For 18 crystals that contain lead we collect here the minimum direct gap, effective electron mass and volume per atom, obtained from calculations with r2SCAN+rVV10 in VASP 6.6.1. The mean atomic mass is included for reference. It comes from the formula, not from the calculations.

```
crystal           structure  minimum direct gap (eV)  mean atomic mass (u)  electron mass (mₑ)  volume per atom (Å³)
Pb2TeSe              Pmn2_1                     0.73                   155                0.16                  32.0
Pb4TeSe3               P4mm                     0.39                   149                0.17                  30.3
SnPbTe2                Amm2                     0.97                   145                0.19                  32.8
HgPbS2                P-4m2                     1.20                   118                0.27                  30.2
PbO                    Pbcm                     2.66                   112                0.33                  19.2
MgPbTeSe               P3m1                     1.95                   110                0.38                  36.2
SnPbSeS                Amm2                     1.01                   109                0.21                  26.3
ScPbPI2               P-6m2                     1.14                   107                0.90                  39.4
HfPbO3     cubic perovskite                     2.90                    87                0.28                  13.9
ZnCdPb2O4              P4mm                     1.85                    82                0.39                  15.9
Sn3PbO4                  Cm                     1.84                    78                0.32                  17.8
PbTeO3               P2_1/m                     2.61                    77                1.77                  17.0
GePbC2                P-6m2                     0.39                    76                0.13                  17.7
MgPbS2                  R3m                     1.91                    74                0.55                  27.8
HfTiPb2O6             Fm-3m                     2.94                    74                0.84                  12.9
TiSnPb2O6             Fm-3m                     3.09                    68                0.29                  12.7
ZrTiPb2O6             Fm-3m                     2.90                    65                0.77                  13.1
Sc2PbB2O7               R32                     4.54                    36                0.97                  16.6
```

The minimum direct gap and the effective electron mass broadly go together: where the minimum direct gap is larger, the effective electron mass is usually larger as well. Compare HfPbO3 with ScPbPI2. Although HfPbO3 has the larger minimum direct gap (2.90 eV versus 1.14 eV), its effective electron mass of 0.28 mₑ is smaller than that of ScPbPI2, which is 0.90 mₑ. Although PbO and PbTeO3 share nearly the same minimum direct gap (2.66 eV versus 2.61 eV), they differ clearly in effective electron mass, at 0.33 mₑ and 1.77 mₑ. The effective electron mass is largest for PbTeO3 (1.77 mₑ) and smallest for GePbC2 (0.13 mₑ).